**Worked example: density and volume per atom of crystals that contain phosphorus**

Using CP2K at the LDA level, we computed the density and volume per atom of 7 crystals that contain phosphorus. The table collects these results. Unlike the other values, the mean atomic mass needs no calculation beyond the formula.

```
crystal         structure  density (g/cm³)  mean atomic mass (u)  volume per atom (Å³)
CuPSe                Pnma              5.1                 57.83                18.709
Al5GaP6              P3m1              2.7                 32.54                19.956
AlGa3AsP3              Cm              4.1                 50.50                20.362
Zn2GePbP4             I-4              5.3                 66.81                20.819
ScAl6Ga3In2P12         P1              3.3                 42.39                21.077
Ga3SbP2              P3m1              4.9                 65.48                22.277
In3AsPN              P3m1              5.8                 77.39                22.288
```

In most cases, the crystal with the higher density also has the higher mean atomic mass. CuPSe and Ga3SbP2 go against this. The density is higher for CuPSe (5.1 g/cm³) than for Ga3SbP2 (4.9 g/cm³), whereas the mean atomic mass of CuPSe, 57.83 u, is lower than that of Ga3SbP2, 65.48 u. Compared with CuPSe, the crystal Ga3SbP2 has heavier atoms but is still less dense. Its atoms take up more room, 22.277 Å³ against 18.709 Å³ per atom. With density equal to mean atomic mass divided by volume per atom, the larger volume explains the difference completely.

Keep in mind that LDA usually gives volumes slightly smaller than measured ones, and so densities that are slightly too high.